Point defects in crystals that contain strontium: defect formation energy, outward shift of the neighbours and maximum shift of a host atom

The defect formation energy, outward shift of the neighbours and maximum shift of a host atom of 8 point defects in crystals that contain strontium follow. They were calculated with SevenNet, using SevenNet-l3i5.

```
crystal,crystal structure,defect,defect formation energy (eV),mean outward shift of neighbours (Å),max. shift of a host atom (Å)
SrCuSb,P6_3/mmc,"Cu vacancy, cell of 23 atoms",0.102,-0.040,0.05
Sr2PbO4,Pbam,"Sr vacancy, cell of 27 atoms",7.315,0.188,0.42
NaSr2LaTi4O12,P-42m,"Ti vacancy, cell of 39 atoms",14.235,0.107,0.28
Na2SrCdSb2,Pmc2_1,"Cd-on-Sr antisite, cell of 24 atoms",2.191,-0.017,0.22
BaSrIn2O5,Cc,"Ba-on-Sr antisite, cell of 36 atoms",0.386,0.089,0.22
Sr2NbRuO6,I4/m,"Sr vacancy, cell of 29 atoms",4.655,0.044,0.30
BaSrMgTeO6,F-43m,"Te vacancy, cell of 39 atoms",12.734,0.093,0.18
Sr2TlAsI2,P-6m2,"As-on-Tl antisite, +0.75% biaxial strain in the (0001) plane, cell of 24 atoms",2.436,0.015,0.13
```

Of all entries, the Ti vacancy in NaSr2LaTi4O12 has the highest defect formation energy: 14.235 eV. At the other end is the Cu vacancy in SrCuSb, with 0.102 eV. There is a positive tendency. Where the defect formation energy is higher, the outward shift of the neighbours is mostly larger too. Compare the As-on-Tl antisite in Sr2TlAsI2 and the Ba-on-Sr antisite in BaSrIn2O5. The defect formation energy of the As-on-Tl antisite in Sr2TlAsI2 is higher: 2.436 eV against 0.386 eV. But its outward shift of the neighbours is smaller: 0.015 Å against 0.089 Å.

Defect energies here are for neutral defects. Atoms are exchanged with the pure elements.